Here we look at 8 crystals of space group R3m. The table shows their volume per atom and density. We calculated these values with PBEsol, using Quantum ESPRESSO 7.5. The average atomic mass is given for reference. It follows from the formula of each crystal.

| crystal | volume per atom (Å³) | mean atomic mass (u) | density (g/cm³) |
|---|---|---|---|
| HgS | 25.47 | 116 | 7.6 |
| CdSe | 28.25 | 96 | 5.6 |
| Hf2CoNiSi2 | 15.65 | 88 | 9.4 |
| Ga4SbAs3 | 24.12 | 78 | 5.4 |
| AlBSb2 | 23.28 | 70 | 5.0 |
| Ga2Cd3O6 | 13.14 | 52 | 6.6 |
| MoSiC2 | 11.46 | 37 | 5.4 |
| InNO3 | 16.19 | 35 | 3.6 |

The volume per atom and the mean atomic mass tend to move together. Where the volume per atom is larger, the mean atomic mass is usually higher too. A few crystals may not follow this. Here is one exception. The volume per atom of AlBSb2 is 23.28 Å³, and that of Hf2CoNiSi2 is 15.65 Å³. So AlBSb2 has the larger volume per atom. But the mean atomic mass of AlBSb2 is lower: 70 u, compared with 88 u for Hf2CoNiSi2. InNO3 and Ga2Cd3O6 give a further exception. Look first at the volume per atom. InNO3 has 16.19 Å³, and Ga2Cd3O6 has 13.14 Å³. Now look at the mean atomic mass. InNO3 has 35 u, and Ga2Cd3O6 has 52 u. So the mean atomic mass of InNO3 is lower, even though its volume per atom is larger. Let us start with the volume per atom. CdSe has the largest volume per atom in the table, at 28.25 Å³. MoSiC2 has the smallest, at 11.46 Å³.